# Elastic constant C44, formation energy and Poisson's ratio of crystals that contain cadmium

The elastic constant C44, formation energy and Poisson's ratio reported here for 14 crystals that contain cadmium are calculated values. I obtained them with SevenNet-l3i5, as implemented in SevenNet, and list them in the table.

| crystal | C44 (GPa) | formation energy (eV/atom) | Poisson's ratio |
|---|---|---|---|
| MgCdGeSnO6 (R3) | 44.1 | −1.75 | 0.31 |
| Ta2CdO6 (P4_2/mnm) | 53.1 | −2.46 | 0.33 |
| CdSnN2 (P3m1) | 29.6 | 0.34 | 0.36 |
| CdSnO3 (R32) | 42.7 | −1.39 | 0.36 |
| MgCd2S3 (P3m1) | 13.8 | −0.89 | 0.36 |
| MgCd2Hg3S6 (P3m1) | 13.0 | −0.51 | 0.36 |
| Cd2Hg2SeS3 (P3m1) | 12.4 | −0.38 | 0.37 |
| MgZn3Cd2O6 (R3) | 27.6 | −1.47 | 0.37 |
| Sc2CdO4 (I-4) | 26.8 | −2.59 | 0.38 |
| Cd4CF4 (I4/mmm) | 15.0 | −1.18 | 0.38 |
| Sc2CdSnO6 (P-6m2) | 46.8 | −2.21 | 0.39 |
| Cd3Sb2 (Pn-3m) | 9.1 | 0.03 | 0.40 |
| Cd4CCl4 (I4/mmm) | 6.3 | −0.34 | 0.42 |
| Cd3SiO (Pm-3m) | 2.3 | 0.00 | 0.43 |

Crystals with a higher formation energy tend to have a lower elastic constant C44, although the trend is not strict. An exception is CdSnN2: its formation energy of 0.34 eV/atom is higher than that of MgCd2Hg3S6 (−0.51 eV/atom), but its elastic constant C44 is higher, 29.6 GPa compared with 13.0 GPa. The calculated formation energy is lowest for Sc2CdO4, with −2.59 eV/atom, and highest for CdSnN2, with 0.34 eV/atom.